# Calculated defect formation energy, maximum shift of a host atom and outward shift of the neighbours of aluminium vacancies

For 7 aluminium vacancies, the table lists defect formation energy, maximum shift of a host atom and outward shift of the neighbours. These are calculated values, obtained with LDA in Quantum ESPRESSO 7.5.

| crystal | crystal structure | defect | defect formation energy (eV) | max. shift of a host atom (Å) | mean outward shift of neighbours (Å) |
|---|---|---|---|---|---|
| LiAl | I4_1/amd | Al vacancy, −0.75% biaxial strain in the (001) plane, cell of 31 atoms | 0.90 | 0.37 | -0.200 |
| GaAl3N4 | P3m1 | Al vacancy (site 1 of 3), cell of 31 atoms | 9.94 | 0.22 | 0.207 |
| BaAl4 | I4/mmm | Al vacancy (5-fold site), +1.5% biaxial strain in the (001) plane, cell of 24 atoms | 1.40 | 0.17 | -0.165 |
| Al2Ga2PN3 | Pmm2 | Al vacancy (next to 2 N), cell of 31 atoms | 3.13 | 0.50 | 0.225 |
| AlBN2 | P-4m2 | Al vacancy, −1.2% biaxial strain in the (001) plane, cell of 63 atoms | 6.84 | 0.16 | 0.013 |
| AlIn2Sb3 | P3m1 | Al vacancy, cell of 23 atoms | 2.05 | 0.81 | -0.341 |
| ScAlN2 | R3m | Al vacancy, cell of 27 atoms | 9.44 | 0.46 | 0.393 |

The table suggests that the outward shift of the neighbours tends to be larger in crystals whose defect formation energy is higher, at least as a rule. There are exceptions, such as the Al vacancy in GaAl3N4 compared with the Al vacancy in Al2Ga2PN3. The defect formation energy is higher for the Al vacancy in GaAl3N4, at 9.94 eV rather than 3.13 eV, and yet the outward shift of the neighbours is smaller, at 0.207 Å rather than 0.225 Å. Split the table into the 4 crystals that contain nitrogen and the rest, and the mean defect formation energy is 7.34 eV in the first group and 1.45 eV in the second. The defect formation energy ranges from 0.90 eV for the Al vacancy in LiAl up to 9.94 eV for the Al vacancy in GaAl3N4.

Each defect is neutral, and its energy is taken relative to the pure elements for the atoms exchanged.